### Computed effective electron mass and effective hole mass for a set of crystals of four elements

Calculations with revTPSS in VASP give the effective electron mass and effective hole mass of the 8 crystals of four elements listed below. All calculations start from structures that had been relaxed with PBEsol. No calculation enters the mean atomic mass, which is fixed by the formula of each crystal.

```
crystal      structure  electron mass (mₑ)  mean atomic mass (u)  hole mass (mₑ)
AlIn2AsP2         P3m1                 0.1                  65.6            0.17
AlGa3In2N6          Cm                 0.1                  45.8            0.31
Sr4Ca4Ge3Sn         Pm                 0.2                  70.6            0.37
SiGeSn2O8           Pm                 0.2                  38.8            1.51
Ca8Bi4SO          Cmmm                 0.2                  86.0            0.20
YSc2Al2N5         C2/m                 0.3                  30.3            0.42
Ba2ZrTiO6       P4/mmm                 0.6                  51.0            1.20
Li3InH8N4          I-4                 1.2                  12.5            2.46
```

The effective electron mass and the effective hole mass tend to rise together: a larger effective electron mass usually comes with a larger effective hole mass. The tendency does not hold for YSc2Al2N5 and SiGeSn2O8. The effective electron mass of YSc2Al2N5 is larger (0.3 mₑ against 0.2 mₑ), but its effective hole mass is smaller (0.42 mₑ against 1.51 mₑ).